For 7 crystals of space group R3 that contain oxygen, the elastic constant C11 and lattice parameter c were calculated with SevenNet-0+D3(BJ) in SevenNet and are given in the table.

| crystal | C11 (GPa) | c (Å) |
|---|---|---|
| Al3InO6 | 374 | 13.3430 |
| Lu2AlGaO6 | 322 | 14.0758 |
| Zn2SiSnO6 | 319 | 13.7251 |
| VCr2AlO6 | 289 | 13.6330 |
| In3BiO6 | 232 | 14.7673 |
| LiTa2AuO6 | 172 | 14.0252 |
| CdPO3 | 32 | 18.4494 |

Crystals with a higher elastic constant C11 tend to have a smaller lattice parameter c. An exception appears when Lu2AlGaO6 is compared with VCr2AlO6. With an elastic constant C11 of 322 GPa against 289 GPa, Lu2AlGaO6 has the higher elastic constant C11, while its lattice parameter c (14.0758 Å) is larger than that of VCr2AlO6 (13.6330 Å). The 3 crystals that contain aluminium have a mean elastic constant C11 of 328 GPa. The others have a mean elastic constant C11 of 189 GPa. Among these crystals, the elastic constant C11 is highest for Al3InO6 (374 GPa) and lowest for CdPO3 (32 GPa).